### Crystals that contain hydrogen: formation energy and band gap

The table below lists formation energy and band gap for 9 crystals that contain hydrogen, calculated with rev-vdW-DF2 in Quantum ESPRESSO. Note on the mass column: it is determined by the formula and involves no calculation.

| crystal | structure | mean atomic mass (u) | formation energy (eV/atom) | band gap (eV) |
|---|---|---|---|---|
| AgBiHN | R3m | 83.0 | 0.57 | 0.5 |
| MgGa2H8 | P-3m1 | 15.6 | 0.02 | 3.5 |
| GaAuH4 | Cmmm | 45.1 | 0.28 | 0.0 |
| ScInH2F2 | R3m | 33.3 | -1.56 | 0.8 |
| MgIn2H8 | P-3m1 | 23.8 | 0.14 | 3.0 |
| MgB2H8 | P-3m1 | 4.9 | -0.11 | 4.7 |
| HS | wurtzite | 16.5 | 0.23 | 0.0 |
| NaBiHN | R3m | 61.7 | 0.15 | 1.4 |
| MgAl2H8 | P-3m1 | 7.8 | -0.07 | 4.5 |

The formation energy of AgBiHN is the highest in the set (0.57 eV/atom), and that of ScInH2F2 is the lowest (-1.56 eV/atom). Crystals with a higher formation energy tend to have a smaller band gap, though not without exceptions. The tendency breaks for MgGa2H8 and ScInH2F2. Although the formation energy of MgGa2H8 (0.02 eV/atom) is higher than that of ScInH2F2 (-1.56 eV/atom), the band gap of MgGa2H8 (3.5 eV) is larger than that of ScInH2F2 (0.8 eV). The substitution series MgB2H8 -0.11 eV/atom, MgAl2H8 -0.07 eV/atom, MgGa2H8 0.02 eV/atom, MgIn2H8 0.14 eV/atom shows formation energy rising with every step down the group.

Caveat: the calculations say nothing about synthesis. Some of these crystals exist only on paper.